Using SIESTA and LDA, I worked out the band gaps of 9 crystals that contain gallium. The results are gathered in the table. The atomic positions and cells had been relaxed with PBE+D3(BJ) before I ran these calculations. The mean atomic mass in the table follows from the formula alone, not from any calculation.

| crystal | band gap (eV) | mean atomic mass (u) |
|---|---|---|
| GaB5P2N4 (Amm2) | 0.297 | 20.15 |
| Ga3In9TeSe9S2 (P31m) | 0.217 | 89.38 |
| Ga4TeSeS2 (P3m1) | 0.259 | 68.70 |
| Ga7InTe8 (P3m1) | 0.201 | 101.48 |
| Al2Ga2Se3S (P3m1) | 1.015 | 57.80 |
| GaGeSnSb3Te8 (Pm) | 0.000 | 117.65 |
| Ga2In2TeSeS2 (P31m) | 0.000 | 79.97 |
| GaInSe2 (Cm) | 0.296 | 85.62 |
| Ga2TeSe (P3m1) | 0.256 | 86.50 |

Crystals with a higher mean atomic mass mostly turn out to have a smaller band gap. The tendency does not hold for Ga3In9TeSe9S2 compared with Ga2In2TeSeS2. Although the mean atomic mass of Ga3In9TeSe9S2 is higher (89.38 u against 79.97 u), its band gap, 0.217 eV, is larger than the 0.000 eV of Ga2In2TeSeS2. On average, the band gap is 0.155 eV for the 6 crystals that contain tellurium and 0.536 eV for the rest.